Calculated volume per atom, effective electron mass and effective hole mass of crystals that contain phosphorus

The table lists volume per atom, effective electron mass and effective hole mass for 9 crystals that contain phosphorus. All values were calculated with PBEsol in GPAW.

```
crystal	structure	volume per atom (Å³)	electron mass (mₑ)	hole mass (mₑ)
Li3P	P6_3/mmc	14.6	0.3	0.64
AlIn2AsP2	P3m1	24.5	0.1	0.14
TiCoP	half-Heusler	13.1	0.6	1.38
K4MgAsP	R3m	36.6	0.2	2.11
Al4SbP3	P-43m	22.4	0.2	0.28
Al3InP4	P-43m	21.6	0.5	0.35
Al4In2AsP5	P3m1	22.4	0.4	0.33
Be2SiGeP4	I-4	17.0	0.3	0.27
Ga2InAsP2	Imm2	22.9	0.1	0.12
```

Of these crystals, K4MgAsP has the largest volume per atom, at 36.6 Å³. TiCoP has the smallest volume per atom, at 13.1 Å³. A larger volume per atom goes with a smaller effective electron mass in most cases here. Not every pair fits. For K4MgAsP the volume per atom is 36.6 Å³, for Ga2InAsP2 it is 22.9 Å³, so K4MgAsP has the larger volume per atom. Its effective electron mass, 0.2 mₑ, is still larger than that of Ga2InAsP2, 0.1 mₑ. The 4 crystals that contain arsenic have a mean volume per atom of 26.6 Å³. The rest average 17.7 Å³.